Memo on density and mean nearest-neighbour distance of crystals of space group R-3m

I ran PET-OMAD-S calculations in UPET for 12 crystals of space group R-3m and collected their density and mean nearest-neighbour distance in the table below. The mean atomic mass in the table is not a calculated result. It follows directly from the chemical formula.

| crystal | density (g/cm³) | mean atomic mass (u) | mean nearest-neighbour distance (Å) |
|---|---|---|---|
| Sc3InN4 | 5.52 | 38.21 | 2.24 |
| MgHfSb2 | 7.48 | 111.58 | 2.91 |
| K2CaC2O6 | 2.64 | 21.66 | 1.66 |
| LiCoTe2 | 6.50 | 80.27 | 2.66 |
| Sr2BBrN2 | 3.85 | 48.99 | 2.05 |
| Rh3Pb2S2 | 10.12 | 112.46 | 2.45 |
| Au | 19.30 | 196.97 | 2.86 |
| YNb | 6.73 | 90.91 | 3.16 |
| MgZrN2 | 5.27 | 35.89 | 2.23 |
| Hf3Nb2C5 | 11.10 | 78.13 | 2.26 |
| NaCd4As3 | 6.05 | 87.17 | 2.73 |
| Zr4MoC5 | 7.16 | 52.09 | 2.29 |

I see a tendency for the mean atomic mass to follow the density: where the density is higher, the mean atomic mass is mostly higher too. One exception is Hf3Nb2C5: its density is higher than that of YNb (11.10 g/cm³ against 6.73 g/cm³), yet its mean atomic mass is lower (78.13 u against 90.91 u). Although the atoms of YNb are heavier, it is less dense than Hf3Nb2C5 because they take up more room, 22.4 Å³ per atom against 11.7 Å³. Au has the highest density in the table, at 19.30 g/cm³, and K2CaC2O6 the lowest density, at 2.64 g/cm³.